## Results for zirconium vacancies: outward shift of the neighbours, defect formation energy and maximum shift of a host atom

Using MACE at the MACE-MPA-0 level, we calculated the outward shift of the neighbours, defect formation energy and maximum shift of a host atom of 7 zirconium vacancies. The table summarizes the results.

```
crystal     crystal structure                                                                 defect  mean outward shift of neighbours (Å)  defect formation energy (eV)  max. shift of a host atom (Å)
Zr2CO                    R-3m                                           Zr vacancy, cell of 27 atoms                                  0.11                         2.799                           0.16
Zr2TaNb5N5               Pmm2                             Zr vacancy (5-fold site), cell of 25 atoms                                 −0.02                         3.211                           0.13
Zr2CS                P6_3/mmc                                           Zr vacancy, cell of 31 atoms                                  0.09                         3.873                           0.09
ZrSiS                    Cmme  Zr vacancy, +1.6% biaxial strain in the (110) plane, cell of 23 atoms                                  0.01                         4.156                           0.13
ZrCuSiP                P4/nmm                                           Zr vacancy, cell of 31 atoms                                 −0.03                         4.418                           0.04
ZrHfCN                 Pmn2_1                                           Zr vacancy, cell of 31 atoms                                  0.10                         5.551                           0.14
ZrHfO4                  P-4m2                                           Zr vacancy, cell of 47 atoms                                  0.16                        15.105                           0.29
```

With 0.16 Å, the Zr vacancy in ZrHfO4 shows the largest outward shift of the neighbours. The Zr vacancy in ZrCuSiP shows the smallest, with −0.03 Å. A larger maximum shift of a host atom mostly goes with a larger outward shift of the neighbours. The trend does not hold for the Zr vacancy in Zr2TaNb5N5 and the Zr vacancy in Zr2CS. Although the maximum shift of a host atom of the Zr vacancy in Zr2TaNb5N5 is larger (0.13 Å versus 0.09 Å), its outward shift of the neighbours, −0.02 Å, is smaller than that of the Zr vacancy in Zr2CS, 0.09 Å. A mean outward shift of the neighbours of 0.10 Å is found for the 3 crystals that contain carbon, against 0.03 Å for all others. Only neutral defects are treated, with energies computed for exchange of atoms with the pure elements.